The following table reports the gap between filled and empty levels, defect formation energy and maximum shift of a host atom of 11 selenium vacancies. All values were computed at the PBEsol level with GPAW.

```
crystal      crystal structure                                                               defect  gap between filled and empty levels (eV)  defect formation energy (eV)  max. shift of a host atom (Å)
PtSeS                        –                                  Se vacancy, sheet, cell of 35 atoms                                      0.87                          1.82                           0.13
CaSeO4                  I4_1/a                                         Se vacancy, cell of 23 atoms                                      0.16                          6.16                           1.25
SnPb2Se3                 P-3m1                          Se vacancy (next to 6 Pb), cell of 23 atoms                                      0.00                          2.07                           0.13
InBiSe3                      –          Se vacancy (next to 2 Bi and 1 In), sheet, cell of 19 atoms                                      0.15                          1.49                           0.35
WSe2                         –                                  Se vacancy, sheet, cell of 35 atoms                                      1.21                          1.94                           0.15
Al2TeSe                      –                                  Se vacancy, sheet, cell of 35 atoms                                      0.91                          3.58                           0.33
HfSiSe                  P4/nmm  Se vacancy, −1% biaxial strain in the (001) plane, cell of 23 atoms                                      0.00                          3.48                           0.05
GeSeS                        –                                  Se vacancy, sheet, cell of 35 atoms                                      0.00                          0.07                           0.26
AlGaCu2Se4                 I-4                                         Se vacancy, cell of 31 atoms                                      0.73                          2.81                           0.70
SrSe2                   I4/mcm                                         Se vacancy, cell of 23 atoms                                      0.45                          0.92                           1.16
SnPb3TeSe2S               Pmmm                                         Se vacancy, cell of 31 atoms                                      0.00                          2.14                           0.28
```

The maximum shift of a host atom and the gap between filled and empty levels appear to be unrelated in this table. Only neutral defects are treated, and their energies are referenced to the pure elements, with which atoms are exchanged.